### Calculated band gaps, crystals that contain nitrogen

For 15 crystals that contain nitrogen, the band gaps were calculated with PBEsol+D3(BJ) using GPAW 26.7.0. The results are tabulated below. Geometry: relaxed with r2SCAN prior to the calculations recorded here. The column for mean atomic mass came from the chemical formula alone, not from any calculation.

\begin{tabular}{lrrr}
\hline
crystal & structure & band gap (eV) & mean atomic mass (u) \\
\hline
AlGaAsN & Cm & 0.0 & 46 \\
Ga3B2SbAs3N3 & P31m & 0.0 & 52 \\
SrTe2C2N2 & C2/c & 2.3 & 56 \\
Si3N4 & Fd-3m & 3.3 & 20 \\
GaIn3N4 & P3m1 & 0.0 & 59 \\
Al2InP2N & Imm2 & 0.8 & 41 \\
AlN & rock salt & 4.5 & 20 \\
Cd2Cu2N & P4/mmm & 0.0 & 73 \\
AlGa2In3N6 & Cm & 1.0 & 50 \\
Al3Ga2P4N & Imm2 & 0.7 & 36 \\
BeSiN2 & Pna2\_1 & 5.0 & 16 \\
Ge2SnN4 & P2\_1/m & 1.2 & 46 \\
GaAlN2 & I-42d & 2.9 & 31 \\
BeSiN2 & Pca2\_1 & 4.5 & 16 \\
AlN & P6\_3/mmc & 3.4 & 20 \\
\hline
\end{tabular}

For the 3 crystals that contain silicon, the mean band gap came to 4.3 eV. For the remaining crystals it came to 1.4 eV. The table showed a tendency for the mean atomic mass to be lower in crystals whose band gap was larger. One case ran the other way: SrTe2C2N2, with the larger band gap (2.3 eV against 0.7 eV for Al3Ga2P4N), had a mean atomic mass of 56 u, higher than the 36 u of Al3Ga2P4N. With PBEsol+D3(BJ), calculated band gaps usually came out smaller than measured values.